Computed defect formation energy and maximum shift of a host atom: point defects in crystals that contain nitrogen

For 13 point defects in crystals that contain nitrogen, defect formation energy and maximum shift of a host atom were calculated with r2SCAN, using VASP 6.6.1.

| crystal | crystal structure | defect | defect formation energy (eV) | max. shift of a host atom (Å) |
|---|---|---|---|---|
| Ta2WMoN4 | P3m1 | Ta-on-Mo antisite, cell of 32 atoms | -1.37 | 0.043 |
| ScAl2N3 | Immm | Sc-on-Al antisite, cell of 30 atoms | -1.01 | 0.098 |
| W2MoN3 | Amm2 | Mo-on-W antisite (site 2 of 2), cell of 30 atoms | -0.62 | 0.040 |
| TaNb3N4 | Pmm2 | Nb-on-Ta antisite, cell of 32 atoms | -0.19 | 0.016 |
| HfTi2CN2 | P-3m1 | C vacancy, cell of 23 atoms | 1.77 | 0.100 |
| Al2PN | R3m | Al interstitial, cell of 29 atoms | 2.46 | 0.695 |
| Zr3Hf2CN4 | R3m | N vacancy (site 2 of 4), cell of 29 atoms | 3.69 | 0.081 |
| B6P5N | Cm | P vacancy (site 3 of 3), cell of 35 atoms | 4.94 | 0.200 |
| ZnH8Br2N4 | C2/m | N-on-Br antisite, cell of 30 atoms | 5.82 | 0.911 |
| Al2GaN3 | Cm | N vacancy (site 3 of 6), cell of 35 atoms | 5.92 | 0.092 |
| BeSiN2 | I-42d | N interstitial, cell of 33 atoms | 6.02 | 0.832 |
| Zr3Si3N8 | R3 | Si vacancy, cell of 27 atoms | 6.92 | 0.934 |
| Si3Ge3N8 | Pm | Si vacancy (site 3 of 3), cell of 27 atoms | 11.40 | 0.293 |

- The defect formation energy is highest for the Si vacancy in Si3Ge3N8, at 11.40 eV, and lowest for the Ta-on-Mo antisite in Ta2WMoN4, at -1.37 eV.
- Where the defect formation energy is higher, the maximum shift of a host atom is usually larger too.
- The trend fails for the N vacancy in Al2GaN3 against the Al interstitial in Al2PN. Defect formation energy: 5.92 eV and 2.46 eV. Maximum shift of a host atom: 0.092 Å and 0.695 Å. So the N vacancy in Al2GaN3 has the higher defect formation energy, yet its maximum shift of a host atom is smaller.
- The N-on-Br antisite in ZnH8Br2N4 and the N vacancy in Al2GaN3 have nearly the same defect formation energy, 5.82 eV and 5.92 eV, but their maximum shift of a host atom differs clearly: 0.911 Å against 0.092 Å.
- 3 crystals here contain silicon. Their defect formation energy averages 8.11 eV, against 2.14 eV for the others.

All defects are neutral, and their energies are for atoms exchanged with the pure elements.